# Crystals of space group Ima2 that contain tin: density of states near the Fermi level and volume per atom

The density of states near the Fermi level and volume per atom given here for 6 crystals of space group Ima2 that contain tin came from PBEsol calculations run in VASP. The column of mean atomic mass was derived from the chemical formula alone and was not calculated.

| crystal | DOS within 0.2 eV of the Fermi level (states/eV per atom) | volume per atom (Å³) | mean atomic mass (u) |
|---|---|---|---|
| FeSnPb | 0.7 | 19.559 | 127 |
| LuZnSn | 0.5 | 21.286 | 120 |
| LaZnSn | 0.6 | 25.052 | 108 |
| YZnSn | 0.6 | 22.193 | 91 |
| SiGeSn | 0.1 | 25.208 | 73 |
| SnCN2 | 0.1 | 10.475 | 40 |

Where the density of states near the Fermi level was higher, the mean atomic mass was mostly higher too. An example that did not follow was YZnSn against LuZnSn. The density of states near the Fermi level was 0.6 states/eV per atom for YZnSn and 0.5 states/eV per atom for LuZnSn, yet the mean atomic mass of YZnSn (91 u) was lower than that of LuZnSn (120 u). Of the crystals in the table, 3 contain zinc. Their mean density of states near the Fermi level was 0.6 states/eV per atom, against 0.3 states/eV per atom for the others.